Crystals of space group C222, shear modulus and lattice parameter a from calculation

We report calculated shear modulus and lattice parameter a for 8 crystals of space group C222. Calculations used PBEsol in GPAW 26.7.0.

```
crystal      shear modulus (GPa)  a (Å)
Cr2WSi6                      159  4.480
Ti2WGe6                      116  4.857
HfTa2Si4Ge2                  133  4.871
Ta3Si2Ge4                    128  4.889
Ta2NbGe6                     118  4.940
ZrGe2SnO8                     59  5.442
Al4GaInAs6                    37  5.755
AlGa3In2As6                   35  5.811
```

The shear modulus of Cr2WSi6, 159 GPa, is the maximum of the set. The minimum, 35 GPa, belongs to AlGa3In2As6. Crystals with a higher shear modulus tend to have a smaller lattice parameter a. Ta3Si2Ge4 deviates from this trend: its shear modulus (128 GPa) exceeds that of Ti2WGe6 (116 GPa), yet its lattice parameter a (4.889 Å) is larger than that of Ti2WGe6 (4.857 Å). The 3 crystals that contain silicon have a mean shear modulus of 140 GPa, against 73 GPa for the remainder.